# Results for films that contain nickel: density of states near the Fermi level, net spin moment per atom and surface energy

Here are the density of states near the Fermi level, net spin moment per atom and surface energy I got for 16 films that contain nickel. All values were calculated in FLEUR with PBEsol.

```json
[
  {"crystal": "CoNi(110)", "crystal structure": "P4/mmm", "film": "10.3 Å", "DOS within 0.2 eV of the Fermi level (states/eV per atom)": 1.3, "net moment per atom (μB)": 1.2, "surface energy (J/m²)": 2.820},
  {"crystal": "Fe2Ni5(100)", "crystal structure": "C2/m", "film": "15.0 Å", "DOS within 0.2 eV of the Fermi level (states/eV per atom)": 1.1, "net moment per atom (μB)": 1.2, "surface energy (J/m²)": 2.677},
  {"crystal": "FeNi(101)", "crystal structure": "P4/mmm", "film": "10.1 Å", "DOS within 0.2 eV of the Fermi level (states/eV per atom)": 0.9, "net moment per atom (μB)": 1.6, "surface energy (J/m²)": 2.556},
  {"crystal": "FeNiPd(010)", "crystal structure": "Imm2", "film": "8.8 Å", "DOS within 0.2 eV of the Fermi level (states/eV per atom)": 1.1, "net moment per atom (μB)": 1.3, "surface energy (J/m²)": 2.479},
  {"crystal": "MnNi3(111)", "crystal structure": "Cu3Au type", "film": "8.1 Å", "DOS within 0.2 eV of the Fermi level (states/eV per atom)": 1.2, "net moment per atom (μB)": 1.3, "surface energy (J/m²)": 2.450},
  {"crystal": "NiPt(110)", "crystal structure": "P4/mmm", "film": "7.6 Å", "DOS within 0.2 eV of the Fermi level (states/eV per atom)": 1.6, "net moment per atom (μB)": 0.5, "surface energy (J/m²)": 2.437},
  {"crystal": "FeNi3(111)", "crystal structure": "Cu3Au type", "film": "8.1 Å", "DOS within 0.2 eV of the Fermi level (states/eV per atom)": 0.8, "net moment per atom (μB)": 1.2, "surface energy (J/m²)": 2.385},
  {"crystal": "Ni2Pd(100)", "crystal structure": "Immm", "film": "6.5 Å", "DOS within 0.2 eV of the Fermi level (states/eV per atom)": 1.8, "net moment per atom (μB)": 0.6, "surface energy (J/m²)": 2.303},
  {"crystal": "NiCu(110)", "crystal structure": "P4/mmm", "film": "3.5 Å", "DOS within 0.2 eV of the Fermi level (states/eV per atom)": 1.8, "net moment per atom (μB)": 0.3, "surface energy (J/m²)": 2.257},
  {"crystal": "CoNi2(0001)", "crystal structure": "CdI2 type", "film": "18.0 Å", "DOS within 0.2 eV of the Fermi level (states/eV per atom)": 1.2, "net moment per atom (μB)": 1.0, "surface energy (J/m²)": 2.223},
  {"crystal": "Fe2NiPt(110)", "crystal structure": "Pmmm", "film": "4.2 Å", "DOS within 0.2 eV of the Fermi level (states/eV per atom)": 1.1, "net moment per atom (μB)": 1.8, "surface energy (J/m²)": 2.222},
  {"crystal": "MnGaNi2(100)", "crystal structure": "I4/mmm", "film": "7.5 Å", "DOS within 0.2 eV of the Fermi level (states/eV per atom)": 0.8, "net moment per atom (μB)": 1.0, "surface energy (J/m²)": 2.135},
  {"crystal": "Ni3Pt(111)", "crystal structure": "Cu3Au type", "film": "4.2 Å", "DOS within 0.2 eV of the Fermi level (states/eV per atom)": 1.7, "net moment per atom (μB)": 0.7, "surface energy (J/m²)": 2.116},
  {"crystal": "NiPd(110)", "crystal structure": "P4/mmm", "film": "9.4 Å", "DOS within 0.2 eV of the Fermi level (states/eV per atom)": 1.6, "net moment per atom (μB)": 0.6, "surface energy (J/m²)": 2.109},
  {"crystal": "CoNiPt2(110)", "crystal structure": "Pmmm", "film": "8.6 Å", "DOS within 0.2 eV of the Fermi level (states/eV per atom)": 1.2, "net moment per atom (μB)": 0.8, "surface energy (J/m²)": 2.043},
  {"crystal": "FeNiPt2(110)", "crystal structure": "Pmmm", "film": "8.6 Å", "DOS within 0.2 eV of the Fermi level (states/eV per atom)": 1.1, "net moment per atom (μB)": 1.1, "surface energy (J/m²)": 2.029}
]
```

Crystals with a higher density of states near the Fermi level mostly had a smaller net spin moment per atom. MnNi3(111) and MnGaNi2(100) did not fit this. The density of states near the Fermi level of MnNi3(111) was higher (1.2 states/eV per atom against 0.8 states/eV per atom), but its net spin moment per atom was larger, 1.3 μB against 1.0 μB. Averaged over the 6 crystals that contain iron, the net spin moment per atom was 1.4 μB. For the others the mean was 0.8 μB. In terms of net spin moment per atom, Fe2NiPt(110) was at the top with 1.8 μB and NiCu(110) at the bottom with 0.3 μB.